**Density and volume per atom of crystals that contain lanthanum**

For 20 crystals that contain lanthanum, the table gives the density and volume per atom as calculated with PBEsol. The calculations were run in VASP. The mean atomic mass needs no calculation of this kind, since it follows from the formula of each crystal.

\begin{tabular}{lrrrr}
\hline
crystal & structure & density (g/cm³) & volume per atom (Å³) & mean atomic mass (u) \\
\hline
LaRu2 & cubic Laves & 10.3 & 18.3 & 114 \\
LaHg & CsCl type & 9.9 & 28.3 & 170 \\
La2AgAuSb4 & Pccm & 8.7 & 25.4 & 134 \\
LaBi & rock salt & 8.2 & 35.2 & 174 \\
LaTlSe2 & P4/nmm & 7.0 & 29.7 & 125 \\
LaGe & Cmcm & 6.8 & 26.0 & 106 \\
La2Bi2S4OF & P-4m2 & 6.7 & 21.4 & 86 \\
LaAl2Cu3 & Cmmm & 6.4 & 16.5 & 64 \\
LaAs & rock salt & 6.2 & 28.5 & 107 \\
NaLaMnMoO6 & Cm & 6.1 & 11.1 & 41 \\
La2ScAs3 & P-3m1 & 5.9 & 25.5 & 91 \\
La2BrClO2 & P4mm & 5.9 & 19.8 & 71 \\
LaAgS2 & R-3m & 5.9 & 21.9 & 78 \\
La3Mg & Cu3Au type & 5.8 & 31.6 & 110 \\
LaF2 & P1 & 5.2 & 19.0 & 59 \\
La2O3 & P321 & 4.8 & 22.3 & 65 \\
LaB6 & Pm-3m & 4.8 & 10.1 & 29 \\
KLaSe2 & I4\_1/amd & 4.6 & 30.4 & 84 \\
LaYMg4 & F-43m & 3.4 & 26.2 & 54 \\
LaMg & zinc blende & 2.9 & 46.8 & 82 \\
\hline
\end{tabular}

Of all the crystals here, LaRu2 has the highest density (10.3 g/cm³), while LaMg has the lowest (2.9 g/cm³). Looking down the columns, the crystals with the higher density usually also have the higher mean atomic mass. NaLaMnMoO6 and KLaSe2 go against this. The density of NaLaMnMoO6 is higher (6.1 g/cm³ against 4.6 g/cm³), but its mean atomic mass is lower than that of KLaSe2 (41 u against 84 u). The volume per atom explains why KLaSe2 comes out less dense than NaLaMnMoO6 despite its heavier atoms. Each atom in KLaSe2 has 30.4 Å³, while in NaLaMnMoO6 it has 11.1 Å³. For the 3 crystals that contain magnesium, the average density is 4.0 g/cm³. For all the others it is 6.7 g/cm³. With densities of 6.2 g/cm³ and 6.1 g/cm³, LaAs and NaLaMnMoO6 hardly differ in this respect. In mean atomic mass, though, they are clearly apart: 107 u for LaAs and 41 u for NaLaMnMoO6.